The mean nearest-neighbour distance and band gap of 14 sheets that contain bismuth are given below. These values come from calculations with rev-vdW-DF2 in VASP.

```
crystal                                  form  mean nearest-neighbour distance (Å)  band gap (eV)
BiSbS2I2                             2 layers                                 2.78          1.506
PbBi2Se4                         single layer                                 2.95          0.916
BiSb5Te7Se2                      single layer                                 2.98          0.606
MnBi2Te2Se2                      single layer                                 2.88          0.597
Ge2Bi3SbTe8                          2 layers                                 3.01          0.551
MnBi2Te4                             2 layers                                 2.99          0.479
BiSbSe3      turned 180°, Se over a deeper Se                                 2.88          0.412
SnBiSbSe4                            2 layers                                 2.91          0.314
Bi2Sb2Te5Se                          3 layers                                 3.04          0.247
GeBi2Te4              turned 180°, Te over Bi                                 3.03          0.000
FeBi2Se4                         single layer                                 2.76          0.000
GeBiSbTe4                parallel, Te over Te                                 3.00          0.000
SnBi2Se4                         single layer                                 2.88          0.000
GeBi2Se4                         single layer                                 2.83          0.000
```

Does the band gap follow the mean nearest-neighbour distance? For these crystals, no clear pattern emerges.